For 10 crystals of space group Cm, the longitudinal speed of sound, lattice parameter c, shear modulus and formation energy were calculated with HSE06 using the unnamed plane-wave code and are given below.

```
crystal       longitudinal speed of sound (km/s)   c (Å)  shear modulus (GPa)  formation energy (eV/atom)
BaSr3CaO5                                    5.7  8.1621                54.32                     -2.7223
Zr4Si3Ge5                                    6.2  7.7327                92.64                     -0.6673
Mg2Cd2Te3S                                   3.7  7.7269                15.42                     -0.8973
Mg2Cd2TeS3                                   4.4  7.2517                18.07                     -1.0545
GaCdCuS3                                     4.8  6.8086                27.69                     -0.7144
Zn3Be3TeSe5                                  4.8  6.7835                36.28                     -0.7671
ZnGaCuS3                                     5.4  6.5846                35.35                     -0.7942
Al2B4Sb2As3P                                 6.6  6.3522                76.76                     -0.0111
AlB2SbAsP                                    6.9  6.3069                78.14                     -0.0130
Al2B4Sb2AsP3                                 7.2  6.2663                80.94                     -0.0653
```

The shear modulus ranges from 15.42 GPa for Mg2Cd2Te3S to 92.64 GPa for Zr4Si3Ge5. A higher shear modulus is in general accompanied by a higher longitudinal speed of sound. The tendency is not followed by Zr4Si3Ge5 and AlB2SbAsP. Although the shear modulus of Zr4Si3Ge5 is higher (92.64 GPa against 78.14 GPa), its longitudinal speed of sound is lower than that of AlB2SbAsP (6.2 km/s against 6.9 km/s). The mean shear modulus is 24.13 GPa among the 4 crystals that contain sulfur and 69.85 GPa among the others. It cannot be concluded from these calculations that all of the crystals can be made. Some exist only on paper.